## Point defects in crystals that contain selenium: distance to the site's neighbours and change in volume per atom

This table contains calculated distance to the site's neighbours and change in volume per atom for 13 point defects in crystals that contain selenium. Method: PET-OMat-S. Program: UPET.

```json
[
  {"crystal": "Cd2TeSe", "crystal structure": "P-4m2", "defect": "I-doped, cell of 32 atoms", "mean distance to neighbours (Å)": 3.141, "change in volume (%)": 2.449},
  {"crystal": "GaCuSe2", "crystal structure": "I-42d", "defect": "Mg-doped, cell of 32 atoms", "mean distance to neighbours (Å)": 2.576, "change in volume (%)": 2.111},
  {"crystal": "Cu2SeS", "crystal structure": "P3m1", "defect": "16.7% Sb", "mean distance to neighbours (Å)": 2.555, "change in volume (%)": 1.372},
  {"crystal": "GaInCu2Se4", "crystal structure": "I-4", "defect": "Ge-doped, cell of 32 atoms", "mean distance to neighbours (Å)": 2.574, "change in volume (%)": 0.894},
  {"crystal": "Cd6TeSe5", "crystal structure": "P3m1", "defect": "In-doped, cell of 36 atoms", "mean distance to neighbours (Å)": 2.690, "change in volume (%)": 0.719},
  {"crystal": "Mg2Cd3Se4S", "crystal structure": "Imm2", "defect": "As-doped, cell of 30 atoms", "mean distance to neighbours (Å)": 2.561, "change in volume (%)": 0.462},
  {"crystal": "Zn6Te3SeS2", "crystal structure": "P31m", "defect": "Li-doped, cell of 36 atoms", "mean distance to neighbours (Å)": 2.621, "change in volume (%)": 0.217},
  {"crystal": "Cu2Se", "crystal structure": "Cmcm", "defect": "12.5% As", "mean distance to neighbours (Å)": 2.350, "change in volume (%)": -0.164},
  {"crystal": "AlCuSeS", "crystal structure": "Cm", "defect": "As-doped, −2.25% biaxial strain in the (11-20) plane, cell of 36 atoms", "mean distance to neighbours (Å)": 2.421, "change in volume (%)": -0.189},
  {"crystal": "Zn5SeS4", "crystal structure": "R3m", "defect": "5% Li", "mean distance to neighbours (Å)": 2.404, "change in volume (%)": -0.203},
  {"crystal": "ZrCrAgSe4", "crystal structure": "P2/m", "defect": "Co-doped, cell of 28 atoms", "mean distance to neighbours (Å)": 2.493, "change in volume (%)": -0.587},
  {"crystal": "ZnCd2HgSe4", "crystal structure": "Cm", "defect": "Al-doped, cell of 32 atoms", "mean distance to neighbours (Å)": 2.463, "change in volume (%)": -1.151},
  {"crystal": "CuSe2", "crystal structure": "Pa-3", "defect": "Fe-doped, cell of 24 atoms", "mean distance to neighbours (Å)": 2.406, "change in volume (%)": -1.963}
]
```

The distance to the site's neighbours is largest for I-doped Cd2TeSe (3.141 Å) and smallest for Cu2Se with 12.5% As (2.350 Å). Where the change in volume per atom is larger, the distance to the site's neighbours is mostly larger as well. Against the trend, Cu2SeS with 16.7% Sb, although its change in volume per atom (1.372 %) is larger than that of Li-doped Zn6Te3SeS2 (0.217 %), has a distance to the site's neighbours of 2.555 Å, which is smaller than the 2.621 Å of Li-doped Zn6Te3SeS2.